What follows is a table of band gap and mean nearest-neighbour distance for 9 crystals of space group Cm that contain selenium, computed with LDA in SIESTA. Mean atomic masses are taken from the formulas rather than calculated.

```
crystal      band gap (eV)  mean nearest-neighbour distance (Å)  mean atomic mass (u)
Al3Se2S              1.082                                2.374                 45.16
Ga3Se2S              0.938                                2.388                 66.53
WMoSe2S2             0.734                                2.437                 83.64
Pt2SnSe3S3           0.000                                2.445                 93.55
Ga2In2TeSe3          0.184                                2.534                 91.70
In3Se2S              0.320                                2.579                 89.08
GaAgTeSe             0.000                                2.647                 96.04
Ge4SnTe4Se           0.331                                2.802                 99.86
Bi4Te5Se             0.000                                2.955                155.29
```

Each heavier member of the group gives a smaller value of band gap: Al3Se2S 1.082 eV, Ga3Se2S 0.938 eV, In3Se2S 0.320 eV. In general, a larger band gap goes with a lower mean atomic mass in this table. Against the tendency, Ge4SnTe4Se and Pt2SnSe3S3 stand the other way round in mean atomic mass: Ge4SnTe4Se has the larger band gap (0.331 eV vs. 0.000 eV), but a mean atomic mass of 99.86 u, which is higher than 93.55 u. The 5 crystals that contain sulfur have a mean band gap of 0.615 eV, the others one of 0.129 eV.